Calculations with PBE in VASP gave the volume per atom, formation energy and density of 8 crystals that contain tellurium shown in the table.

```
crystal      structure  volume per atom (Å³)  formation energy (eV/atom)  density (g/cm³)
In2Ge2Te4S          Cm                 28.97                       -0.14              5.8
HgPb3Te2S2      P4/mmm                 30.56                       -0.29              7.8
AlIn3Ag4Te8         C2                 34.11                       -0.30              5.5
Cd2HgTe2S         P3m1                 32.89                       -0.37              6.0
NaCrTeS4          P2/m                 23.89                       -0.49              3.3
TiSn3TeS7          R3m                 24.83                       -0.50              4.2
Be5TeS4          I-4m2                 16.00                       -0.85              3.1
Sc2GeTe2Se2       Imm2                 26.76                       -0.97              5.1
```

Volume per atom and density tend to rise together across the table. The tendency does not hold for AlIn3Ag4Te8 compared with HgPb3Te2S2. Although AlIn3Ag4Te8 has the larger volume per atom (34.11 Å³, against 30.56 Å³ for HgPb3Te2S2), its density of 5.5 g/cm³ is lower than the 7.8 g/cm³ of HgPb3Te2S2.

Density is computed as mean atomic mass (u) over volume per atom (Å³), times 1.6605 for g/cm³. The largest volume per atom in the table is that of AlIn3Ag4Te8 (34.11 Å³), the smallest that of Be5TeS4 (16.00 Å³).

PBE generally overestimates volumes slightly, which makes densities slightly too low.